For 10 crystals of the WC type, the elastic constant C11 and lattice parameter c given below were calculated with MACE-MPA-0 using MACE.

```
crystal  C11 (GPa)  c (Å)
ErLu          79.2   5.51
WC           833.7   2.87
TaN          680.0   2.83
CoRh         406.5   4.19
NbP          304.1   3.31
MoP          410.4   3.14
TaCu         177.9   4.59
MoC          548.4   2.85
HfFe          52.6   3.93
CrC          465.1   2.61
```

Of all entries, WC has the highest elastic constant C11 (833.7 GPa) and HfFe has the lowest (52.6 GPa). The elastic constant C11 and the lattice parameter c tend to move in opposite directions: a higher elastic constant C11 usually means a smaller lattice parameter c. For WC and CrC, the elastic constant C11 is 833.7 GPa and 465.1 GPa, and the lattice parameter c is 2.87 Å and 2.61 Å. Here the crystal with the higher elastic constant C11 has the larger lattice parameter c, against the tendency. The 3 crystals that contain carbon have a mean elastic constant C11 of 615.7 GPa, the others one of 301.5 GPa.